The table below gives the Young's modulus, transverse speed of sound and mean nearest-neighbour distance of 9 crystals that contain oxygen, all calculated with PET-OMat-S in UPET.

| crystal | structure | Young's modulus (GPa) | transverse speed of sound (km/s) | mean nearest-neighbour distance (Å) |
|---|---|---|---|---|
| NaLiTi2O4 | C2/m | 173 | 4.2 | 2.099 |
| Ti2SnPbO6 | Fm-3m | 221 | 3.5 | 2.144 |
| CaBe3O4 | I-42m | 113 | 3.7 | 1.753 |
| Sc2AlGaO6 | R3 | 225 | 4.4 | 1.965 |
| KBaTi2O6 | Fm-3m | 229 | 4.4 | 2.167 |
| MgMnW2O8 | P2 | 162 | 3.1 | 1.926 |
| MnZn5O6 | P3m1 | 106 | 2.8 | 2.012 |
| Fe2SnPbO6 | R3 | 138 | 2.7 | 2.052 |
| Li2NbVO6 | R3 | 103 | 3.1 | 1.872 |

As a rule, though not without exceptions, the crystals whose mean nearest-neighbour distance is larger also have the higher Young's modulus. The tendency does not hold for NaLiTi2O4 and Sc2AlGaO6. With a mean nearest-neighbour distance of 2.099 Å, NaLiTi2O4 exceeds Sc2AlGaO6 (1.965 Å), while its Young's modulus of 173 GPa is lower than the 225 GPa of Sc2AlGaO6.

Another exception concerns MnZn5O6 and MgMnW2O8. Of the two, MnZn5O6 has the larger mean nearest-neighbour distance, 2.012 Å as opposed to 1.926 Å, whereas its Young's modulus is lower: 106 GPa for MnZn5O6 and 162 GPa for MgMnW2O8. The mean nearest-neighbour distance is largest for KBaTi2O6 and smallest for CaBe3O4, the two values being 2.167 Å and 1.753 Å.